# Computed longitudinal speed of sound, formation energy and mean nearest-neighbour distance for crystals that contain molybdenum

The following table contains the longitudinal speed of sound, formation energy and mean nearest-neighbour distance of 11 crystals that contain molybdenum. These values were obtained by calculation with PET-MAD-S 1.6, run in UPET 0.3.1.

```
crystal    structure  longitudinal speed of sound (km/s)  formation energy (eV/atom)  mean nearest-neighbour distance (Å)
NbMoSi3C5         Cm                                 7.9                        0.13                                 1.92
WMoC        P2_12_12                                 5.8                       −0.10                                 2.10
TiMo3CN3        P3m1                                 7.6                       −0.74                                 2.15
HfMo3N4        P-6m2                                 6.6                       −0.67                                 2.17
Nb5MoN6        P-31m                                 8.3                       −1.06                                 2.22
Mo2SiC          R-3m                                 6.3                       −0.09                                 2.26
WMoAsP3           Cm                                 6.1                       −0.40                                 2.32
HfMoP2          Imm2                                 5.8                       −1.01                                 2.51
NbMoAs4           Cm                                 5.5                       −0.44                                 2.58
PtWMo2          Amm2                                 4.9                       −0.02                                 2.70
HfNbW2Mo2       Imm2                                 4.8                       −0.06                                 2.79
```

Of the crystals in the table, Nb5MoN6 had the highest longitudinal speed of sound, at 8.3 km/s, and HfNbW2Mo2 the lowest, at 4.8 km/s. Crystals with a higher longitudinal speed of sound tended to have a smaller mean nearest-neighbour distance.

This tendency did not hold for Nb5MoN6 and WMoC. Although Nb5MoN6 had the higher longitudinal speed of sound (8.3 km/s against 5.8 km/s), its mean nearest-neighbour distance of 2.22 Å was larger than the 2.10 Å of WMoC. Averaged over the 3 crystals that contain nitrogen, the longitudinal speed of sound was 7.5 km/s, and over the remaining ones 5.9 km/s.